The values of volume per atom and minimum optical phonon frequency in this table are calculated, not measured. They come from PBE runs in the unnamed plane-wave code for 12 crystals that contain sulfur. Unlike the other columns, the mean atomic mass follows directly from the formula.

| crystal | volume per atom (Å³) | mean atomic mass (u) | min. optical phonon at Γ (cm⁻¹) |
|---|---|---|---|
| YNbS2O2 (P-4m2) | 16.844 | 46.32 | −171.8 |
| HgSO4 (F-43m) | 25.655 | 49.44 | −148.9 |
| Ni3Se2S (Cmcm) | 17.447 | 61.01 | −93.2 |
| Zr3HfS8 (Pmm2) | 20.762 | 59.05 | −66.7 |
| Sn3TeS2 (P-3m1) | 27.410 | 91.31 | −59.8 |
| BePbS2 (I4/mcm) | 19.591 | 70.08 | −54.6 |
| Pb3TeS2 (P-3m1) | 29.672 | 135.55 | 19.5 |
| HfSn3S8 (R-3m) | 24.360 | 65.92 | 30.7 |
| La4CdS6O (P6_3mc) | 22.846 | 73.03 | 34.6 |
| Cu2ZnSnS4 (I-4) | 20.435 | 54.93 | 75.0 |
| MoTeS (F-43m) | 22.934 | 85.20 | 78.7 |
| Mg5ZnS6 (R3) | 22.609 | 31.61 | 83.3 |

The minimum optical phonon frequency ranges from −171.8 cm⁻¹ for YNbS2O2 to 83.3 cm⁻¹ for Mg5ZnS6. In this set, the minimum optical phonon frequency does not follow the volume per atom in any clear way. A similar volume per atom does not mean a similar minimum optical phonon frequency. Zr3HfS8 has 20.762 Å³ and −66.7 cm⁻¹, while Cu2ZnSnS4 has 20.435 Å³ and 75.0 cm⁻¹. The 3 crystals that contain oxygen have a mean minimum optical phonon frequency of −95.4 cm⁻¹. The others have a mean of 1.4 cm⁻¹.

PBE usually gives volumes slightly larger than measured. Densities therefore come out slightly too low. A negative phonon frequency in this table is to be read as an imaginary one. Where it occurs, this form of the structure is not stable.